For 6 crystals that contain vanadium, we calculated the volume per atom and formation energy with revPBE, using VASP. The results are collected in the table that follows.

| crystal | structure | volume per atom (Å³) | formation energy (eV/atom) |
|---|---|---|---|
| VBe3O4 | Pm-3m | 7.660 | −1.66 |
| Mg3VO4 | Pm-3m | 9.942 | −2.29 |
| Ta2VN3 | P-6 | 10.973 | −0.93 |
| V2SiC | R-3m | 11.755 | −0.45 |
| VAlC2 | R3m | 12.114 | 0.09 |
| VTlC2 | R3m | 15.111 | 0.93 |

Crystals with a higher formation energy tend to have a larger volume per atom as well. Compare VBe3O4 and Mg3VO4: the formation energy is higher for VBe3O4 (−1.66 eV/atom, against −2.29 eV/atom), while the volume per atom is smaller (7.660 Å³, against 9.942 Å³).